Below are the ionisation energy and minimum direct gap of 13 films with (100) faces. Each value was computed with HSE06@PBE in GPAW. Structural relaxation preceded the calculations and was done with r2SCAN.

| crystal | crystal structure | film | ionisation energy (eV) | minimum direct gap (eV) |
|---|---|---|---|---|
| AlGa2Sb2As(100) | Imm2 | 8.6 Å | 4.967 | 1.08 |
| Si3Sn(100) | P2/m | 11.4 Å, H-capped | 4.760 | 1.25 |
| ZrSe2(100) | Pca2_1 | 10.0 Å | 4.566 | 1.94 |
| ZrSeO(100) | P4/nmm | 7.3 Å | 5.555 | 2.20 |
| ZnCd2Te3(100) | Imm2 | 8.9 Å | 5.710 | 2.23 |
| ZnO(100) | P4_2/mnm | 11.0 Å | 7.128 | 2.76 |
| MgZn2Te3(100) | Imm2 | 6.5 Å | 5.857 | 2.78 |
| ZnCd2Se2S(100) | I-4m2 | 4.2 Å | 6.321 | 2.86 |
| BaH2(100) | Pnma | 6.6 Å | 5.398 | 3.80 |
| LiC(100) | Immm | 9.1 Å | 6.892 | 4.66 |
| MgTaNbO6(100) | P-42_1m | 9.5 Å | 9.141 | 4.84 |
| K5Br2Cl3(100) | C2/m | 19.9 Å | 7.308 | 5.12 |
| HfO2(100) | P4_2/nmc | 7.1 Å | 7.036 | 5.66 |

The minimum direct gap is largest for HfO2(100) (5.66 eV) and smallest for AlGa2Sb2As(100) (1.08 eV). As a rule, a larger minimum direct gap goes with a higher ionisation energy, though not in every case. The tendency does not hold for BaH2(100) and ZnO(100). The minimum direct gap of BaH2(100), 3.80 eV, is larger than that of ZnO(100), 2.76 eV, but its ionisation energy, 5.398 eV, is lower than the 7.128 eV of ZnO(100).